## Young's modulus, Poisson's ratio and transverse speed of sound of crystals that contain tantalum

Calculations with MACE-MPA-0 in MACE gave the Young's modulus, Poisson's ratio and transverse speed of sound of the 10 crystals that contain tantalum listed here.

| crystal | Young's modulus (GPa) | Poisson's ratio | transverse speed of sound (km/s) |
|---|---|---|---|
| TaPtSi (half-Heusler) | 53.53 | 0.4642 | 1.2 |
| TaCu5 (R-3c) | 114.46 | 0.3781 | 2.0 |
| Sc2TaNbO8 (C222) | 132.76 | 0.3601 | 3.1 |
| Y3Ta2Al3O14 (C2) | 111.02 | 0.3309 | 2.9 |
| Ta4NbW3C4 (Pm) | 303.37 | 0.3274 | 2.8 |
| TaVC (P3m1) | 271.34 | 0.3175 | 3.1 |
| ScTaSi2O8 (I-4m2) | 247.96 | 0.2992 | 4.3 |
| Ta10Si3Ge3 (Fmm2) | 328.32 | 0.2821 | 3.1 |
| TaCrWAsP2 (Cm) | 263.19 | 0.2620 | 3.2 |
| HfTaMoC3 (P-3m1) | 483.43 | 0.2561 | 4.0 |

Crystals with a higher transverse speed of sound mostly had a lower Poisson's ratio. Sc2TaNbO8 was an exception when compared with Ta4NbW3C4. Its transverse speed of sound was higher, 3.1 km/s against 2.8 km/s, and yet its Poisson's ratio was higher, 0.3601 against 0.3274. Of all entries, the transverse speed of sound of ScTaSi2O8 was highest (4.3 km/s), and that of TaPtSi was lowest (1.2 km/s).